The table lists the calculated minimum optical phonon frequency, formation energy and maximum zone-centre phonon frequency without LO shift of 14 crystals of three elements, obtained at the PBE level with VASP. The average atomic mass came from the formula alone, not from the calculations.

```json
[
  {"crystal": "Ni2ReSn", "structure": "Heusler", "min. optical phonon at Γ (cm⁻¹)": 117.71, "formation energy (eV/atom)": 0.29, "mean atomic mass (u)": 106, "max. phonon at Γ, no LO shift (cm⁻¹)": 184.82},
  {"crystal": "GaBAs2", "structure": "R3m", "min. optical phonon at Γ (cm⁻¹)": 84.48, "formation energy (eV/atom)": 0.04, "mean atomic mass (u)": 58, "max. phonon at Γ, no LO shift (cm⁻¹)": 624.24},
  {"crystal": "Hg5Se2S3", "structure": "R3m", "min. optical phonon at Γ (cm⁻¹)": 17.40, "formation energy (eV/atom)": -0.15, "mean atomic mass (u)": 126, "max. phonon at Γ, no LO shift (cm⁻¹)": 252.90},
  {"crystal": "Cd2AsCl", "structure": "R-3m", "min. optical phonon at Γ (cm⁻¹)": -40.15, "formation energy (eV/atom)": -0.35, "mean atomic mass (u)": 84, "max. phonon at Γ, no LO shift (cm⁻¹)": 152.07},
  {"crystal": "In2HgSe4", "structure": "I-4", "min. optical phonon at Γ (cm⁻¹)": 43.17, "formation energy (eV/atom)": -0.46, "mean atomic mass (u)": 107, "max. phonon at Γ, no LO shift (cm⁻¹)": 200.73},
  {"crystal": "ZrTa2Si6", "structure": "C222", "min. optical phonon at Γ (cm⁻¹)": 92.35, "formation energy (eV/atom)": -0.50, "mean atomic mass (u)": 69, "max. phonon at Γ, no LO shift (cm⁻¹)": 391.99},
  {"crystal": "Al2InN3", "structure": "P3m1", "min. optical phonon at Γ (cm⁻¹)": 106.53, "formation energy (eV/atom)": -0.78, "mean atomic mass (u)": 35, "max. phonon at Γ, no LO shift (cm⁻¹)": 763.99},
  {"crystal": "Al2GaN3", "structure": "P3m1", "min. optical phonon at Γ (cm⁻¹)": 145.54, "formation energy (eV/atom)": -1.09, "mean atomic mass (u)": 28, "max. phonon at Γ, no LO shift (cm⁻¹)": 757.94},
  {"crystal": "Ta2NbN3", "structure": "P-62c", "min. optical phonon at Γ (cm⁻¹)": 147.39, "formation energy (eV/atom)": -1.16, "mean atomic mass (u)": 83, "max. phonon at Γ, no LO shift (cm⁻¹)": 666.23},
  {"crystal": "Zr3TiN2", "structure": "Amm2", "min. optical phonon at Γ (cm⁻¹)": 56.43, "formation energy (eV/atom)": -1.25, "mean atomic mass (u)": 58, "max. phonon at Γ, no LO shift (cm⁻¹)": 540.63},
  {"crystal": "Zn3CdO4", "structure": "Cm", "min. optical phonon at Γ (cm⁻¹)": 63.77, "formation energy (eV/atom)": -1.31, "mean atomic mass (u)": 47, "max. phonon at Γ, no LO shift (cm⁻¹)": 507.19},
  {"crystal": "GeSnO4", "structure": "I-4m2", "min. optical phonon at Γ (cm⁻¹)": 128.70, "formation energy (eV/atom)": -1.52, "mean atomic mass (u)": 43, "max. phonon at Γ, no LO shift (cm⁻¹)": 753.40},
  {"crystal": "Li2CO3", "structure": "P6_3/mcm", "min. optical phonon at Γ (cm⁻¹)": 59.31, "formation energy (eV/atom)": -1.87, "mean atomic mass (u)": 12, "max. phonon at Γ, no LO shift (cm⁻¹)": 1378.79},
  {"crystal": "ScTaO4", "structure": "I4_1/a", "min. optical phonon at Γ (cm⁻¹)": 66.90, "formation energy (eV/atom)": -3.13, "mean atomic mass (u)": 48, "max. phonon at Γ, no LO shift (cm⁻¹)": 780.72}
]
```

Among these crystals, Li2CO3 had the highest maximum zone-centre phonon frequency without LO shift, at 1378.79 cm⁻¹, and Cd2AsCl the lowest, at 152.07 cm⁻¹. Broadly, the crystals with the higher mean atomic masses were those with the lower maximum zone-centre phonon frequencies without LO shift. Not every pair followed this tendency. Hg5Se2S3 had the higher mean atomic mass (126 u against 84 u for Cd2AsCl), yet its maximum zone-centre phonon frequency without LO shift was higher: 252.90 cm⁻¹ against 152.07 cm⁻¹. Cd2AsCl and Ta2NbN3 had nearly the same mean atomic mass, 84 u and 83 u, but clearly different maximum zone-centre phonon frequencies without LO shift: 152.07 cm⁻¹ and 666.23 cm⁻¹. For the 4 crystals that contain oxygen, the average maximum zone-centre phonon frequency without LO shift was 855.02 cm⁻¹. The remaining crystals averaged 453.55 cm⁻¹. In the table of phonon frequencies, a negative value stood for an imaginary frequency, which meant that the structure was not stable in this form.